Calculated maximum shift of a host atom, defect formation energy, outward shift of the neighbours and density of states near the Fermi level for point defects in crystals that contain tungsten

The table lists the maximum shift of a host atom, defect formation energy, outward shift of the neighbours and density of states near the Fermi level of 11 point defects in crystals that contain tungsten. All values were calculated with r2SCAN in the unnamed plane-wave code.

```
crystal,crystal structure,defect,max. shift of a host atom (Å),defect formation energy (eV),mean outward shift of neighbours (Å),DOS within 0.4 eV of the Fermi level (states/eV per atom)
Ta3W2,Fmmm,"Ta-on-W antisite, cell of 35 atoms",0.0,-0.099,0.01,0.9
Ta3WMo2,Amm2,"Ta-on-Mo antisite (8-fold site), cell of 24 atoms",0.0,0.185,0.03,0.7
WMoN2,P3m1,"N vacancy (next to 1 Mo and 3 W), cell of 35 atoms",0.2,1.348,-0.11,0.6
Ti3WSi3Ge,Pm,"Ge-on-W antisite, cell of 32 atoms",0.5,1.201,0.06,0.5
AlW2N,P6_3/mmc,"W vacancy, cell of 31 atoms",0.1,0.176,0.06,0.5
WP2,C2/m,"P vacancy (6-fold site), cell of 35 atoms",0.1,1.712,-0.01,0.4
W3Mo5N8,Pm,"W-on-Mo antisite (site 2 of 5), cell of 32 atoms",0.0,0.625,-0.01,0.4
Nb2WSi3C6,P3m1,"Si vacancy (site 1 of 3), cell of 47 atoms",0.3,5.660,0.24,0.3
TiW2CN2,P-6m2,"C-on-N antisite, cell of 24 atoms",0.0,1.606,-0.01,0.3
TiWSi3C5,P3m1,"C vacancy (next to 3 Si and 1 W), cell of 39 atoms",0.4,1.806,-0.13,0.3
TaWSi4,Cmmm,"Si-on-W antisite, cell of 36 atoms",0.1,4.247,0.05,0.2
```

The highest density of states near the Fermi level belongs to the Ta-on-W antisite in Ta3W2 (0.9 states/eV per atom). The lowest density of states near the Fermi level belongs to the Si-on-W antisite in TaWSi4 (0.2 states/eV per atom). As a rule of thumb, a higher defect formation energy comes with a lower density of states near the Fermi level in this table. Some crystals do not follow it. The trend does not hold for the N vacancy in WMoN2 and the W-on-Mo antisite in W3Mo5N8. Defect formation energy: 1.348 eV for the N vacancy in WMoN2, 0.625 eV for the W-on-Mo antisite in W3Mo5N8. Density of states near the Fermi level: 0.6 states/eV per atom for the N vacancy in WMoN2, 0.4 states/eV per atom for the W-on-Mo antisite in W3Mo5N8. So the N vacancy in WMoN2 has the higher defect formation energy, but its density of states near the Fermi level is higher. Of the crystals listed, 3 contain carbon. On average their density of states near the Fermi level is 0.3 states/eV per atom. The other crystals average 0.5 states/eV per atom.

The defects are neutral. Their energies are for atoms exchanged with the pure elements.